Below are the distance to the site's neighbours and change in volume per atom for 7 lead-doped crystals. I computed every value with PET-OMat-S in UPET 0.3.1.

```
crystal,crystal structure,defect,mean distance to neighbours (Å),change in volume (%)
TlS,I4/mcm,"Pb-doped, cell of 32 atoms",3.344,-2.267
Nb3In,Pm-3n,"Pb-doped, cell of 32 atoms",3.017,0.316
Ti5Sn3,P6_3/mcm,"Pb-doped, cell of 32 atoms",2.969,0.476
SrSnS3,Pnma,"Pb-doped, cell of 40 atoms",2.739,0.620
InSb,zinc blende,"Pb-doped, cell of 32 atoms",2.989,1.309
AlInSbAs,Pm,"Pb-doped, cell of 32 atoms",2.904,2.543
Ga3InN4,P3m1,"Pb-doped, cell of 32 atoms",2.200,3.025
```

I see a tendency for the change in volume per atom to be smaller where the distance to the site's neighbours is larger. One exception is Pb-doped InSb: its distance to the site's neighbours is larger than that of Pb-doped Ti5Sn3 (2.989 Å against 2.969 Å), yet its change in volume per atom is larger (1.309 % against 0.476 %). The distance to the site's neighbours of Pb-doped TlS, 3.344 Å, is the largest distance to the site's neighbours here, while that of Pb-doped Ga3InN4, 2.200 Å, is the smallest distance to the site's neighbours.